This section reports density and lattice parameter a of 10 crystals of space group P4/mmm that contain cobalt, computed with LAK in VASP. The mean atomic mass is not a calculated quantity. It follows directly from the chemical formula.

| crystal | density (g/cm³) | mean atomic mass (u) | a (Å) |
|---|---|---|---|
| Fe3Co2Pt | 10.29 | 80.1 | 2.85 |
| NbCo2Ru | 9.66 | 78.0 | 3.76 |
| AlGaCo2 | 7.59 | 53.6 | 2.87 |
| CoNiSi4 | 4.95 | 38.3 | 3.80 |
| CoPdSi4 | 5.37 | 46.3 | 3.78 |
| CoPtSi4 | 7.12 | 61.1 | 3.84 |
| TiAl2Co | 4.78 | 40.2 | 2.83 |
| TiTa2Co9 | 10.82 | 78.3 | 3.64 |
| TaCo2Ru | 12.53 | 100.0 | 3.75 |
| Al2CoRu | 7.02 | 53.5 | 2.94 |

Sorting the crystals by mean atomic mass gives no systematic ordering of the lattice parameter a. CoPtSi4 has the largest lattice parameter a in this set (3.84 Å). The smallest value is that of TiAl2Co (2.83 Å). Splitting the table by whether the crystals contain aluminium gives mean lattice parameters a of 2.88 Å for those 3 crystals and 3.63 Å for the others.